### Table of band gap and formation energy for crystals that contain gallium

Using the unnamed code and PBE, we calculated the band gap and formation energy of 12 crystals that contain gallium, and the table that follows lists them for each crystal.

| crystal | structure | band gap (eV) | formation energy (eV/atom) |
|---|---|---|---|
| Ga2InAsP2 | P4mm | 0.000 | −0.0088 |
| Mn3GaN | Pm-3m | 0.000 | −0.3091 |
| Ga2PbTe4 | I-4m2 | 0.000 | −0.0847 |
| GaNi2As | Pmn2_1 | 0.000 | −0.3318 |
| Ga3In3B2N8 | Cm | 0.180 | −0.0688 |
| GaInN2 | I-42d | 0.320 | −0.1327 |
| Ga2In2AsP3 | Pmm2 | 0.432 | −0.2977 |
| Ga2Te3 | Cc | 0.604 | −0.3154 |
| AlGaIn2AsP3 | Pmm2 | 0.829 | −0.3446 |
| Al3GaIn4S12 | R3 | 0.948 | −0.6917 |
| LaGaIn2O6 | R3 | 1.816 | −2.0270 |
| La2ScGaO6 | P-6m2 | 3.065 | −3.0118 |

On the whole, the formation energy falls as the band gap rises: where the band gap is larger, the formation energy is usually lower. Not every pair follows the trend. Compare GaInN2 and GaNi2As: the band gap is 0.320 eV for GaInN2 and 0.000 eV for GaNi2As, while the formation energy is −0.1327 eV/atom and −0.3318 eV/atom, so here the formation energy is higher for the crystal whose band gap is larger. The formation energy ranges from −3.0118 eV/atom for La2ScGaO6 up to −0.0088 eV/atom for Ga2InAsP2.